Computed Poisson's ratio, elastic constant C33, density and linear thermal expansion coefficient at 300 K across crystals of space group P6/mmm

Using VASP 6.6.1 with PBEsol, we obtained the Poisson's ratio, elastic constant C33, density and linear thermal expansion coefficient at 300 K of 9 crystals of space group P6/mmm, listed below.

| crystal | Poisson's ratio | C33 (GPa) | density (g/cm³) | linear thermal expansion at 300 K (×10⁻⁶/K) |
|---|---|---|---|---|
| Hf3TiB8 | 0.13 | 470.81 | 9.828 | 4.76 |
| YZr3B8 | 0.13 | 419.44 | 5.933 | 5.03 |
| Hf3NbB8 | 0.16 | 452.50 | 10.349 | 5.04 |
| VB2 | 0.17 | 510.97 | 5.232 | 5.40 |
| YSc3B8 | 0.13 | 370.49 | 4.137 | 5.83 |
| HfTa3B8 | 0.21 | 459.85 | 12.154 | 5.92 |
| CaPd5 | 0.31 | 268.27 | 9.062 | 10.02 |
| SrPd5 | 0.31 | 249.04 | 9.491 | 10.89 |
| BaPd5 | 0.32 | 226.81 | 9.920 | 11.09 |

On average, the Poisson's ratio is 0.15 for the 6 crystals that contain boron and 0.31 for the others. Crystals with a higher Poisson's ratio tend to have a larger linear thermal expansion coefficient at 300 K as well. An exception appears for Hf3NbB8 and YSc3B8, where Hf3NbB8 has the higher Poisson's ratio (0.16 against 0.13) but a smaller linear thermal expansion coefficient at 300 K (5.04 ×10⁻⁶/K against 5.83 ×10⁻⁶/K).